**Calculated surface energy, work function and density of states near the Fermi level of films with (100) faces**

The 9 films with (100) faces in the table below were treated with PBEsol in VASP 6.6.1, and their calculated surface energy, work function and density of states near the Fermi level are listed.

| crystal | crystal structure | film | surface energy (J/m²) | work function (eV) | DOS within 0.2 eV of the Fermi level (states/eV per atom) |
|---|---|---|---|---|---|
| VS2(100) | rutile | 8.5 Å | 0.6 | 5.7 | 0.925 |
| Ti2SeS(100) | Imm2 | 9.9 Å | 1.7 | 3.7 | 0.835 |
| CoPdGe(100) | P4/nmm | 8.9 Å | 1.8 | 4.7 | 0.981 |
| ZrAg(100) | P4/nmm | 6.9 Å | 1.8 | 3.6 | 0.939 |
| WSiGe(100) | C2/m | 8.0 Å | 2.2 | 4.5 | 0.673 |
| Sc3CoC4(100) | Immm | 5.1 Å | 2.5 | 3.9 | 0.878 |
| WMoSi4(100) | C2/m | 8.1 Å | 2.6 | 4.6 | 0.533 |
| ZrHfN2(100) | Pmmn | 6.3 Å | 2.8 | 3.9 | 0.638 |
| HfTa4C5(100) | C2/m | 9.1 Å | 3.9 | 4.5 | 0.437 |

In general, the surface energy tends to be lower where the density of states near the Fermi level is higher. The comparison of CoPdGe(100) with VS2(100) runs counter to this trend. Although CoPdGe(100) has the higher density of states near the Fermi level of the two (0.981 states/eV per atom against 0.925 states/eV per atom), its surface energy is higher (1.8 J/m² against 0.6 J/m²). Of the crystals considered, HfTa4C5(100) has the highest surface energy, at 3.9 J/m², whereas VS2(100), at 0.6 J/m², has the lowest.